**Formation energy and lattice parameter a of crystals of space group I-4 that contain tellurium**

The following table gives the formation energy and lattice parameter a for 11 crystals of space group I-4 that contain tellurium. The values are results of PET-OMAD-S calculations run in UPET 0.3.1. Unlike the other columns, the mean atomic mass is derived from the formula alone and not from the calculations.

| crystal | formation energy (eV/atom) | mean atomic mass (u) | a (Å) |
|---|---|---|---|
| LiZnPTe4 | -0.17 | 87.7 | 6.58 |
| Au2SnPbTe4 | 0.00 | 153.8 | 6.53 |
| Li2SnPbTe4 | -0.42 | 106.3 | 6.50 |
| Cu2SnPbTe4 | -0.05 | 120.4 | 6.37 |
| AlInAg2Te4 | -0.25 | 108.5 | 6.37 |
| GaInAg2Te4 | -0.21 | 113.8 | 6.36 |
| AgAuHgSiTe4 | -0.02 | 130.5 | 6.30 |
| ZnAu2GeTe4 | -0.06 | 130.3 | 6.24 |
| AlInHgTe4 | -0.30 | 121.8 | 6.13 |
| AlGaHgTe4 | -0.29 | 115.4 | 6.10 |
| ZnCu2GeTe4 | -0.13 | 96.9 | 5.99 |

Knowledge of the lattice parameter a of a crystal in this table gives little indication of its formation energy. The crystals LiZnPTe4 and ZnCu2GeTe4 mark the two ends of the range in lattice parameter a, with 6.58 Å and 5.99 Å, respectively.